# Calculated density and volume per atom for crystals of space group C2/c

Below are the density and volume per atom of 10 crystals of space group C2/c. None of these numbers are measured. They come from PET-OMat-S calculations done in UPET. Unlike the other columns, the mean atomic mass does not depend on the calculations. It is given by the formula.

| crystal | density (g/cm³) | volume per atom (Å³) | mean atomic mass (u) |
|---|---|---|---|
| IrRu2 | 15.59 | 14.001 | 131 |
| LiAgPtH2 | 9.17 | 11.299 | 62 |
| YGa2N3 | 6.41 | 11.668 | 45 |
| NaLiGe2 | 2.73 | 26.600 | 44 |
| GeO2 | 3.48 | 16.619 | 35 |
| Ca3Al2N4 | 3.13 | 13.556 | 26 |
| Na3BS3 | 1.97 | 21.223 | 25 |
| ZnP2O6 | 3.44 | 11.964 | 25 |
| NaLiSi2 | 1.40 | 25.468 | 22 |
| NaLiC2 | 1.49 | 15.062 | 13 |

On the whole, the density goes down as the volume per atom goes up: where the volume per atom is larger, the density is usually lower. The trend does not hold everywhere. IrRu2 has a larger volume per atom than YGa2N3 (14.001 Å³ vs. 11.668 Å³), and still its density (15.59 g/cm³) is higher than that of YGa2N3 (6.41 g/cm³). Why is IrRu2 denser than YGa2N3 when its atoms have more room? Because its atoms are heavier on average, 131 u against 45 u. Density is mean atomic mass divided by volume per atom, and here the larger mass outweighs the larger volume. Another exception shows up when NaLiGe2 is compared with NaLiC2. The volume per atom of NaLiGe2 is larger, 26.600 Å³ against 15.062 Å³, yet its density is higher: 2.73 g/cm³ for NaLiGe2 and 1.49 g/cm³ for NaLiC2. The mean atomic mass explains why NaLiGe2 is denser than NaLiC2 despite its larger volume per atom. Its atoms weigh 44 u on average, compared with 13 u for NaLiC2, and that difference outweighs the difference in volume.